### Minimum optical phonon frequency and maximum zone-centre phonon frequency without LO shift across crystals that contain tantalum

10 crystals that contain tantalum listed. Their minimum optical phonon frequency and maximum zone-centre phonon frequency without LO shift were calculated with PET-OMAD-S, run in UPET. Mean atomic mass was taken from the chemical formula. No calculation involved.

| crystal | min. optical phonon at Γ (cm⁻¹) | mean atomic mass (u) | max. phonon at Γ, no LO shift (cm⁻¹) |
|---|---|---|---|
| TiTaSi (P4/nmm) | 141.3 | 85.63 | 381 |
| TaCo2Ir (P4/mmm) | 127.0 | 122.76 | 240 |
| Ta2NbMoC4 (Cm) | 99.9 | 74.85 | 713 |
| TaNbBi2 (Imm2) | 82.2 | 172.95 | 215 |
| Ta3WSi4C8 (I-4m2) | 78.4 | 58.44 | 749 |
| Ti2TaMo3 (Cmmm) | 56.8 | 94.09 | 235 |
| Ta3Si5 (P4/mmm) | 52.1 | 85.41 | 337 |
| TaNbW2Se8 (Cmmm) | 15.4 | 106.11 | 315 |
| Ta5As6 (P6_3/mcm) | −59.1 | 123.12 | 268 |
| HfTa3Si4 (Pmmm) | −88.8 | 104.21 | 387 |

Largest value of maximum zone-centre phonon frequency without LO shift is for Ta3WSi4C8 (749 cm⁻¹). Smallest is for TaNbBi2 (215 cm⁻¹). Most crystals here follow one pattern. The higher the maximum zone-centre phonon frequency without LO shift, the lower the mean atomic mass. A few break it.

One case that does not fit: TaNbW2Se8 against Ti2TaMo3. The maximum zone-centre phonon frequency without LO shift of TaNbW2Se8 is higher (315 cm⁻¹ against 235 cm⁻¹). Its mean atomic mass is higher (106.11 u against 94.09 u). A further exception is HfTa3Si4 versus Ta3Si5. HfTa3Si4 has maximum zone-centre phonon frequency without LO shift 387 cm⁻¹ and mean atomic mass 104.21 u. Ta3Si5 has maximum zone-centre phonon frequency without LO shift 337 cm⁻¹ and mean atomic mass 85.41 u. The higher maximum zone-centre phonon frequency without LO shift goes with the higher mean atomic mass here too.

Negative values in the phonon table are imaginary frequencies. The structure is not stable in this form.